Here the calculated Fermi velocities are shown for 13 crystals of three elements. The values come from revPBE calculations carried out in GPAW 26.7.0. Before these calculations, the structures had been relaxed with a different method, PBE. The mean atomic mass is taken from the formula of each crystal and does not come from the calculations.

```
crystal  structure  mean atomic mass (u)  mean Fermi velocity (×10⁵ m/s)
GaFe2Co     P4/mmm                  60.1                           2.358
AlFe2Co     P4/mmm                  49.4                           2.382
InFe2Co     P4/mmm                  71.4                           2.413
CrTlS2         R3m                  80.1                           2.585
FeCoPt2      F-43m                 126.2                           2.764
TiCoCu2       Pmmm                  58.5                           3.227
FeRh2Sb     I4/mmm                  95.9                           3.422
WSiGe         I4mm                  94.9                           4.819
ZnSiBi2        R3m                 127.9                           4.852
MnAlGa2    Heusler                  55.3                           6.550
Si2GeC         R3m                  35.2                           7.196
AuPdSn2      P-3m1                 135.2                           9.280
ZrHfN2      P4/mmm                  74.4                           9.795
```

The highest Fermi velocity in the table belongs to ZrHfN2 (9.795 ×10⁵ m/s), and the lowest to GaFe2Co (2.358 ×10⁵ m/s). For these crystals, the mean atomic mass does not follow the Fermi velocity in any clear way.